Table of mean nearest-neighbour distance and density for crystals of space group Cmc2_1

Calculations with PET-MAD-S 1.6+D3(BJ) in UPET give the mean nearest-neighbour distance and density of the 14 crystals of space group Cmc2_1 listed below. Unlike the other columns, the mean atomic mass comes from the chemical formula, not from the calculations.

| crystal | mean atomic mass (u) | mean nearest-neighbour distance (Å) | density (g/cm³) |
|---|---|---|---|
| Na2GeO3 | 27.77 | 1.91 | 3.4 |
| LaTaO4 | 63.98 | 2.02 | 7.9 |
| GaInS3 | 56.14 | 2.33 | 4.2 |
| ClF3 | 23.11 | 1.69 | 2.6 |
| HCl | 18.23 | 1.31 | 1.7 |
| GaInO3 | 46.51 | 1.91 | 6.3 |
| Zn2PN3 | 33.96 | 1.75 | 5.5 |
| HBr | 40.46 | 1.45 | 3.0 |
| ZrGeTe4 | 112.38 | 2.73 | 6.3 |
| VZn2N3 | 37.29 | 1.86 | 5.5 |
| AsNF2 | 31.73 | 1.71 | 3.6 |
| In2Te5 | 123.95 | 2.82 | 6.0 |
| HI | 63.95 | 1.64 | 3.8 |
| ZnCd2Te3 | 112.17 | 2.69 | 5.8 |

The density and the mean atomic mass tend to rise together: a higher density usually comes with a higher mean atomic mass. Compare LaTaO4 with In2Te5: a higher density for LaTaO4 (7.9 g/cm³ against 6.0 g/cm³) comes with a lower mean atomic mass (63.98 u against 123.95 u). In2Te5 is less dense than LaTaO4 although its atoms are heavier. The reason is volume: each atom of In2Te5 takes up 34.56 Å³, against 13.48 Å³ for LaTaO4. Density is mean atomic mass over volume per atom, so the extra room outweighs the extra mass. Another exception: GaInO3 has a higher density than ZnCd2Te3 (6.3 g/cm³ against 5.8 g/cm³), yet its mean atomic mass is lower, 46.51 u compared with 112.17 u. Why is ZnCd2Te3 the less dense crystal despite its heavier atoms? Its atoms take up more room, 32.16 Å³ per atom compared with 12.33 Å³ for GaInO3. Since density is mean atomic mass divided by volume per atom, this accounts for the difference. Of all entries, LaTaO4 shows the highest density and HCl the lowest density.